## Table of mean nearest-neighbour distance and minimum direct gap: crystals of three elements

The table collects calculated mean nearest-neighbour distance and minimum direct gap for 10 crystals of three elements. The method was r2SCAN, and the program VASP 6.6.1. Unlike the other columns, the mean atomic mass was not calculated but taken from the formula.

\begin{tabular}{lrrrr}
\hline
crystal & structure & mean nearest-neighbour distance (Å) & minimum direct gap (eV) & mean atomic mass (u) \\
\hline
RbSnI3 & cubic perovskite & 3.3709 & 0.47 & 117.0 \\
Tl4PbTe3 & I4/mcm & 3.2243 & 0.46 & 175.9 \\
NaInSe2 & R-3m & 2.8343 & 1.74 & 73.9 \\
GaInSe2 & I222 & 2.6700 & 0.22 & 85.6 \\
NaInS2 & I-42d & 2.5450 & 2.54 & 50.5 \\
GaAlAs2 & I-42d & 2.4555 & 1.79 & 61.6 \\
Rb2TiF6 & P-3m1 & 2.1148 & 5.50 & 37.0 \\
LiAlO2 & Pna2\_1 & 1.8132 & 6.07 & 16.5 \\
HfSi3O8 & P2/m & 1.8107 & 2.35 & 32.6 \\
ZnSiN2 & P3m1 & 1.7761 & 1.18 & 30.4 \\
\hline
\end{tabular}

Of all the crystals listed, RbSnI3 has the largest mean nearest-neighbour distance (3.3709 Å) and ZnSiN2 the smallest (1.7761 Å). By and large, mean nearest-neighbour distance and mean atomic mass rise together in this table, with a larger mean nearest-neighbour distance usually meaning a higher mean atomic mass. Not every pair fits, however. For RbSnI3 and Tl4PbTe3 the mean nearest-neighbour distance is 3.3709 Å and 3.2243 Å, and the mean atomic mass is 117.0 u and 175.9 u, so the larger mean nearest-neighbour distance here goes with the lower mean atomic mass.